Computed maximum shift of a host atom, maximum atomic spin moment and maximum gap near the Fermi level for barium vacancies

The values in the table below are the maximum shift of a host atom, maximum atomic spin moment and maximum gap near the Fermi level of 8 barium vacancies, calculated with PBE using the unnamed plane-wave code.

\begin{tabular}{lrrrrr}
\hline
crystal & crystal structure & defect & max. shift of a host atom (Å) & max. spin moment of an atom (μB) & max. gap near the Fermi level (eV) \\
\hline
Ba2Sr2RuMoO8 & Amm2 & Ba vacancy (site 1 of 2), cell of 27 atoms & 0.2 & 0.655 & 0.265 \\
BaLiF3 & cubic perovskite & Ba vacancy, cell of 39 atoms & 0.1 & 0.080 & 7.159 \\
Ba2MnO3 & C2/c & Ba vacancy (site 1 of 2), cell of 23 atoms & 0.5 & 3.498 & 0.347 \\
Ba2NaCu2AgO4 & P-1 & Ba vacancy, cell of 29 atoms & 1.2 & 0.245 & 1.767 \\
BaS2 & C2/c & Ba vacancy, cell of 23 atoms & 0.2 & 0.096 & 1.396 \\
Ba2CaMoO6 & I4/m & Ba vacancy, cell of 39 atoms & 0.3 & 0.141 & 2.201 \\
BaLi2GeS4 & I-42m & Ba vacancy, cell of 31 atoms & 0.2 & 0.116 & 2.291 \\
Ba2LaTaO6 & R-3 & Ba vacancy, cell of 29 atoms & 0.2 & 0.190 & 3.800 \\
\hline
\end{tabular}

No crystal in the table has a maximum gap near the Fermi level above that of the Ba vacancy in BaLiF3, which is 7.159 eV, or below that of the Ba vacancy in Ba2Sr2RuMoO8, which is 0.265 eV. The maximum atomic spin moment and the maximum gap near the Fermi level broadly run against each other here, so that a larger maximum atomic spin moment usually comes with a smaller maximum gap near the Fermi level. Not every pair fits, though. The Ba vacancy in Ba2LaTaO6 has a maximum atomic spin moment of 0.190 μB and the Ba vacancy in BaS2 one of 0.096 μB, so the Ba vacancy in Ba2LaTaO6 is the one with the larger maximum atomic spin moment, and still its maximum gap near the Fermi level of 3.800 eV is larger than the 1.396 eV of the Ba vacancy in BaS2. Averaged over the 5 crystals that contain oxygen, the maximum gap near the Fermi level is 1.676 eV, compared with 3.615 eV for the rest.